This section reports the density and minimum direct gap of 7 crystals that contain tungsten. The values were calculated with VASP 6.6.1, using r2SCAN. Unlike the other columns, the mean atomic mass is obtained directly from the composition.

```
crystal    structure  density (g/cm³)  minimum direct gap (eV)  mean atomic mass (u)
Sr2CdWO6        Imm2              6.7                      3.6                  56.7
WSnO4           Pnna              7.4                      1.4                  61.1
W2SiGeO8        Imm2              8.3                      0.6                  49.7
Mg3WO6           R-3              5.4                      3.8                  35.3
Ba2CaWO6        I4/m              6.6                      3.3                  59.5
WS3             Cmcm              3.1                      0.6                  70.0
Mg6WSeO12        R-3              4.8                      3.7                  30.0
```

In general, the minimum direct gap is smaller where the mean atomic mass is higher. Compare Ba2CaWO6 and W2SiGeO8: the mean atomic mass is higher for Ba2CaWO6 (59.5 u against 49.7 u), whereas the minimum direct gap of Ba2CaWO6 is larger (3.3 eV against 0.6 eV). This does not follow the tendency. Whether each of these crystals can be synthesised is not established by such calculations. Some are known only as hypothetical structures.